### Table of maximum atomic spin moment and density of states near the Fermi level: point defects in crystals that contain nickel

Listed below are maximum atomic spin moment and density of states near the Fermi level of 6 point defects in crystals that contain nickel. All values were calculated with optB88-vdW using VASP 6.6.1. All calculations use structures relaxed with PBEsol.

| crystal | crystal structure | defect | max. spin moment of an atom (μB) | DOS within 0.4 eV of the Fermi level (states/eV per atom) |
|---|---|---|---|---|
| Al4CoNi3 | Im-3m | Sn-doped, cell of 32 atoms | 0.0 | 0.556 |
| CoNiPt2 | Cmmm | Pt vacancy (site 1 of 2), cell of 31 atoms | 1.9 | 1.384 |
| Fe7Co4Ni3 | P4/mmm | 14.3% Zn | 2.7 | 0.997 |
| Fe3Ni13 | P-6m2 | Au-doped, cell of 48 atoms | 2.8 | 1.048 |
| MnFe3Ni12 | P4/mmm | 8.33% Co | 3.0 | 0.959 |
| MnNi2Sn | Heusler | 12.5% Mg | 3.4 | 0.625 |

Knowing the density of states near the Fermi level of a crystal here says little about its maximum atomic spin moment. The maximum atomic spin moment averages 1.5 μB among the 3 crystals that contain cobalt and 3.1 μB among the rest. MnNi2Sn with 12.5% Mg has the largest maximum atomic spin moment in the table, 3.4 μB. The smallest belongs to Sn-doped Al4CoNi3, with 0.0 μB.